### Maximum atomic spin moments of crystals of three elements

I calculated maximum atomic spin moments for 6 crystals of three elements with LAK, using VASP 6.6.1. The results are collected in the table below. All structures used here had first been relaxed with PBEsol. I derived the mean atomic mass from each formula. It is not a calculated result.

```
crystal	structure	mean atomic mass (u)	max. spin moment of an atom (μB)
VAlSe3	R32	63	1.97
MnInNi2	Heusler	72	3.87
NbMnSi	P-62m	59	3.16
GdNiSb	half-Heusler	113	6.81
MnCdTe2	Pmmm	106	4.32
CoNiCu2	R-3m	61	1.95
```

I find the largest maximum atomic spin moment for GdNiSb (6.81 μB) and the smallest for CoNiCu2 (1.95 μB). Crystals with a higher mean atomic mass mostly have a larger maximum atomic spin moment as well. VAlSe3 and NbMnSi are an exception. VAlSe3 has the higher mean atomic mass (63 u against 59 u). Yet its maximum atomic spin moment is smaller, at 1.97 μB against 3.16 μB.